### Results for crystals that contain tellurium: formation energy, mean nearest-neighbour distance and density

For 19 crystals that contain tellurium, the formation energy, mean nearest-neighbour distance and density come from calculations with r2SCAN+D3(BJ) in VASP. The table collects them. The mean atomic mass is not a result of the calculations. It follows from the formula.

```
crystal      structure  mean atomic mass (u)  formation energy (eV/atom)  mean nearest-neighbour distance (Å)  density (g/cm³)
BTe               R-3m                  69.2                        0.13                               1.9876            5.562
ZrTi2Te2Se4       C2/m                  84.2                       −1.22                               2.6168            5.593
Ti2Te3Se3           Pm                  89.4                       −0.77                               2.6172            6.110
Mo2Sn2Te5S3         Pm                  97.0                       −0.29                               2.6140            6.121
SnTeSe           P-3m1                 108.4                       −0.12                               2.8658            6.238
BiSb3Te6            Pm                 134.0                       −0.16                               3.0128            6.604
Mo2TeSe2S         P3m1                  84.9                       −0.68                               2.5229            6.744
Bi4Te3SeS2          Cm                 136.2                       −0.38                               2.9586            7.311
NbTe2             C2/m                 116.0                       −0.54                               2.7408            7.324
HfTeSe            C2/m                 128.4                       −1.27                               2.7313            7.569
ReMoTe2S2       Pmn2_1                 100.2                       −0.42                               2.4912            7.733
W3MoTe6S2           Pm                 123.1                       −0.34                               2.5883            8.412
HfPt2TeSe5          Cm                 121.2                       −0.71                               2.5499            8.490
NbW3Te6Se2          Pm                 130.7                       −0.29                               2.6790            8.698
NbW3Te5Se3          Pm                 126.6                       −0.36                               2.6394            8.731
Bi4TeSe          P-3m1                 173.7                       −0.15                               3.0447            8.884
Pt3SnTe8          C2/m                 143.7                       −0.37                               2.7277            9.074
W4Te3Se5            Cm                 126.1                       −0.40                               2.5766            9.310
ReWTe2Se2         P3m1                 130.5                       −0.13                               2.5862            9.410
```

The data give no clear trend between the mean atomic mass and the formation energy.